The band gaps listed here for 13 crystals that contain scandium are calculated values. We obtained them with PBE in CP2K 2026.2. Before these calculations, all structures had been relaxed with PBEsol. The mean atomic mass in the table is not a result of the calculations. It follows directly from the formula.

```
crystal             mean atomic mass (u)  band gap (eV)
ScZnAuO4 (R3m)                     53.04            0.0
ScGaO3 (R32)                       32.54            3.9
Na2LiScF6 (Fm-3m)                  21.19            6.2
YScIn2N4 (P2/m)                    52.44            1.8
SrSc2HfO6 (Imm2)                   45.20            3.9
ScTaAl2 (Pmn2_1)                   69.97            0.0
YScGa2N4 (P-42m)                   41.17            1.3
Y2ScInN4 (R3m)                     49.20            0.8
ScZr2AuO6 (Pmm2)                   52.04            1.5
Sc6SnB2Sb (P4/mmm)                 53.18            0.0
ScTaAlGa (Pmm2)                    80.65            0.0
Sc2GeS4 (I-4m2)                    41.54            0.3
Sc2AlN3 (Immm)                     26.49            0.5
```

- As a rule, the mean atomic mass is lower where the band gap is larger. This is a tendency, not a strict law.
- YScIn2N4 and Sc2GeS4 are an example where the tendency fails: the band gap of YScIn2N4 is larger (1.8 eV against 0.3 eV), and still its mean atomic mass, 52.44 u, is higher than the 41.54 u found for Sc2GeS4.
- Of the crystals in the table, 3 contain aluminium. Their band gap averages 0.2 eV, while the other crystals average 2.0 eV.